Computed gap between filled and empty levels and maximum atomic spin moment of selected point defects in crystals that contain oxygen

Below are the gap between filled and empty levels and maximum atomic spin moment of 11 point defects in crystals that contain oxygen. They were calculated, not measured. The method was LDA, and the program was VASP 6.6.1. The calculations used structures relaxed earlier with PBE.

```
crystal    crystal structure                              defect  gap between filled and empty levels (eV)  max. spin moment of an atom (μB)
LaYTa2O8                  P2           W-doped, cell of 24 atoms                                      0.24                              0.61
ZrHf3O8                   P1           N-doped, cell of 24 atoms                                      0.61                              0.48
LiO                 P6_3/mmc   Li interstitial, cell of 33 atoms                                      0.67                              0.38
ZnBeO2                 I-42d        Zn vacancy, cell of 31 atoms                                      0.13                              0.37
AlInCdO4                 R3m        In vacancy, cell of 27 atoms                                      0.00                              0.36
LiNbO3                   R-3          Pb-doped, cell of 40 atoms                                      0.04                              0.31
KIO4                  I4_1/a          Se-doped, cell of 24 atoms                                      0.06                              0.20
CsRbCl2O6                R3m          Se-doped, cell of 30 atoms                                      0.51                              0.19
KO                     P-62m          Cl-doped, cell of 36 atoms                                      0.00                              0.17
Na2ScPCO7             P2_1/m          Ge-doped, cell of 48 atoms                                      0.00                              0.10
Sr2VGaO6               Fm-3m  Ga-on-V antisite, cell of 40 atoms                                      0.00                              0.00
```

The maximum atomic spin moment and the gap between filled and empty levels tend to rise together. This holds for most, though not necessarily all, entries. Compare the In vacancy in AlInCdO4 with Se-doped CsRbCl2O6. The In vacancy in AlInCdO4 has the larger maximum atomic spin moment of the two, 0.36 μB against 0.19 μB. Its gap between filled and empty levels is still smaller, 0.00 eV against 0.51 eV. This pair is an exception. A further counterexample is W-doped LaYTa2O8 compared with the Li interstitial in LiO. The maximum atomic spin moment of W-doped LaYTa2O8 is 0.61 μB. The maximum atomic spin moment of the Li interstitial in LiO is 0.38 μB. Even so, the gap between filled and empty levels of W-doped LaYTa2O8 is smaller: 0.24 eV for W-doped LaYTa2O8 against 0.67 eV for the Li interstitial in LiO.